## Table: mean nearest-neighbour distance, ionisation energy, surface energy and band gap for films with (110) faces

The table below gives the mean nearest-neighbour distance, ionisation energy, surface energy and band gap of 15 films with (110) faces, all calculated with PBEsol in VASP.

| crystal | crystal structure | film | mean nearest-neighbour distance (Å) | ionisation energy (eV) | surface energy (J/m²) | band gap (eV) |
|---|---|---|---|---|---|---|
| NiS2(110) | Pa-3 | 3.9 Å | 2.1031 | 5.47 | 0.74 | 0.2 |
| HfNiSi(110) | half-Heusler | 4.0 Å | 2.3497 | 3.98 | 2.41 | 0.2 |
| PdPtS2(110) | Pmm2 | 12.1 Å | 2.2732 | 5.45 | 0.80 | 0.3 |
| CdO(110) | zinc blende | 10.7 Å | 2.1505 | 5.81 | 0.81 | 0.4 |
| Mg2Sn(110) | antifluorite | 4.8 Å | 2.8778 | 3.84 | 0.62 | 0.5 |
| Sn4PbSe5(110) | I4/mmm | 6.0 Å | 2.7419 | 4.00 | 0.15 | 0.6 |
| HfC(110) | zinc blende | 3.5 Å | 2.0518 | 3.82 | 2.10 | 0.6 |
| GaAs(110) | zinc blende | 10.1 Å | 2.4371 | 4.93 | 0.70 | 0.7 |
| PbSe(110) | rock salt | 8.6 Å | 2.8468 | 4.67 | 0.36 | 1.0 |
| SnO2(110) | I4_1/amd | 4.3 Å | 1.9813 | 6.42 | 1.53 | 1.3 |
| ZnO(110) | zinc blende | 6.4 Å | 1.9029 | 6.03 | 1.03 | 1.3 |
| SiO2(110) | C222_1 | 13.0 Å | 1.5897 | 6.46 | 1.86 | 1.6 |
| MgCdSe2(110) | I-42d | 8.5 Å | 2.5450 | 6.06 | 0.41 | 2.0 |
| CaBrCl(110) | P2/m | 14.2 Å | 2.7248 | 6.95 | 0.29 | 4.5 |
| LiCl(110) | rock salt | 10.7 Å | 2.4110 | 6.70 | 0.37 | 5.2 |

There is a tendency for the band gap to be larger in crystals whose ionisation energy is higher. Not every pair follows the tendency. NiS2(110) has a higher ionisation energy than HfC(110) (5.47 eV against 3.82 eV), yet its band gap of 0.2 eV is smaller than the 0.6 eV of HfC(110). Split the table by whether the crystals contain oxygen: the 4 that do average 6.18 eV in ionisation energy, the others 5.08 eV. The ionisation energy ranges from 3.82 eV for HfC(110) to 6.95 eV for CaBrCl(110).